Let's look at 16 crystals of three elements. We use GPAW with PBEsol to calculate their density of states near the Fermi level and mean nearest-neighbour distance, and the table sums them up.

| crystal | structure | DOS within 0.2 eV of the Fermi level (states/eV per atom) | mean nearest-neighbour distance (Å) |
|---|---|---|---|
| NbSnH4 | R-3m | 0.400 | 1.987 |
| AgBC | P6_3/mmc | 0.146 | 1.988 |
| BeHgF3 | cubic perovskite | 0.332 | 2.034 |
| CdCuS2 | C2/m | 0.342 | 2.367 |
| ZrMnSi2 | Pmn2_1 | 0.423 | 2.450 |
| Al6Cu2Pt | P-3m1 | 0.301 | 2.498 |
| TiVSi2 | Immm | 0.637 | 2.522 |
| Nb3Si4As2 | C222 | 0.332 | 2.567 |
| Zr3HfSi4 | Pm | 0.246 | 2.585 |
| ScZnGe | P-62m | 0.791 | 2.612 |
| Ti2NbRu3 | P4/mmm | 0.555 | 2.646 |
| Cd3SnS4 | Pm-3m | 0.156 | 2.733 |
| YGaSn | P-62m | 0.400 | 2.769 |
| Li2AuSn | F-43m | 0.250 | 2.793 |
| ScGaAg2 | Heusler | 0.364 | 2.812 |
| CuPbBi2 | P4/mmm | 0.477 | 3.059 |

If we plot mean nearest-neighbour distance against density of states near the Fermi level for these crystals, we get no clear pattern. The density of states near the Fermi level runs from 0.146 states/eV per atom for AgBC up to 0.791 states/eV per atom for ScZnGe.